Films that contain gallium: calculated band gap, ionisation energy and electron affinity

Below are band gap, ionisation energy and electron affinity of 16 films that contain gallium. They come from LAK calculations run in VASP 6.6.1. All structures come from an earlier relaxation with PBE.

```
crystal,crystal structure,film,band gap (eV),ionisation energy (eV),electron affinity (eV)
GaAlN2(11-20),P3m1,9.5 Å,2.783,6.08,3.3
AlGaIn2As4(010),Cm,4.2 Å,2.081,5.50,3.4
CaGaGeH(11-20),P3m1,8.3 Å,0.821,4.30,3.5
Al2GaSb2As(11-20),P3m1,4.3 Å,1.821,5.35,3.5
GaAlP2(11-20),R3m,3.9 Å,2.590,6.19,3.6
Al2Ga3N5(110),–,"8 Å, Al at the surface",1.971,5.60,3.6
Al3Ga3Bi2SbAs3(010),Cm,12.8 Å,0.878,4.56,3.7
GaInSbAs(11-20),R3m,8.8 Å,1.173,4.97,3.8
Al2Ga2InAs5(010),Cm,8.2 Å,1.614,5.44,3.8
Ga2SbAs(11-20),P3m1,10.6 Å,1.081,4.96,3.9
Al3Ga2As5(11-20),R3m,8.1 Å,1.608,5.52,3.9
GaInSb2(11-20),R3m,11.4 Å,0.727,4.69,4.0
GaN(110),zinc blende,8.0 Å,1.862,5.99,4.1
AlGaInP3(010),Cm,6.0 Å,1.104,5.81,4.7
Al2GaAs2P(010),Imm2,6.0 Å,0.957,5.69,4.7
GaP(110),zinc blende,5.8 Å,0.975,5.78,4.8
```

The largest band gap belongs to GaAlN2(11-20). The smallest belongs to GaInSb2(11-20). On the whole, the ionisation energy follows the band gap upward. One exception involves Al2GaSb2As(11-20) and GaP(110). Of the two, Al2GaSb2As(11-20) has the larger band gap, 1.821 eV to 0.975 eV. Its ionisation energy, at 5.35 eV, is lower than the 5.78 eV of GaP(110). A further exception is AlGaIn2As4(010) compared with AlGaInP3(010). The band gap of AlGaIn2As4(010) is larger: 2.081 eV versus 1.104 eV. Its ionisation energy is still lower: 5.50 eV versus 5.81 eV. For the 3 crystals that contain nitrogen, the mean band gap is 2.205 eV. For the rest it is 1.341 eV.